Computed band gaps of crystals that contain hafnium

For 12 crystals that contain hafnium, the table reports the band gaps. These are calculated values: CP2K 2026.2 was used with rev-vdW-DF2 throughout. The crystal structures had been relaxed with PBE+D3(BJ) before these calculations were made. The column with the mean atomic mass is derived from the formula of each crystal rather than calculated.

| crystal | band gap (eV) | mean atomic mass (u) |
|---|---|---|
| Hf5Se4S6 (Cm) | 0.559 | 93.38 |
| ZrHfN2Cl2 (C2/m) | 1.949 | 61.44 |
| HfPt2SnS8 (C2/m) | 0.543 | 78.65 |
| Hf2TeSeS2 (Pm) | 0.000 | 104.61 |
| ZrHf2Se5S (P3m1) | 0.245 | 97.24 |
| ZrHf3S8 (P2/m) | 0.806 | 73.60 |
| ZrHfSnTe6 (P3m1) | 0.000 | 128.22 |
| Hf4Se3S5 (P3m1) | 0.723 | 92.60 |
| HfMoSe4 (P-3m1) | 0.000 | 98.39 |
| HfSnSeS3 (P3m1) | 0.484 | 78.73 |
| ZrHf2TiS8 (P2/m) | 0.317 | 62.71 |
| HfSeS (P2_1/m) | 0.581 | 96.51 |

As a general tendency, the band gap is smaller where the mean atomic mass is higher. Not every pair follows the trend. Hf4Se3S5, whose mean atomic mass is higher than that of ZrHf2TiS8 (92.60 u versus 62.71 u), has a band gap of 0.723 eV, which is larger than the 0.317 eV found for ZrHf2TiS8.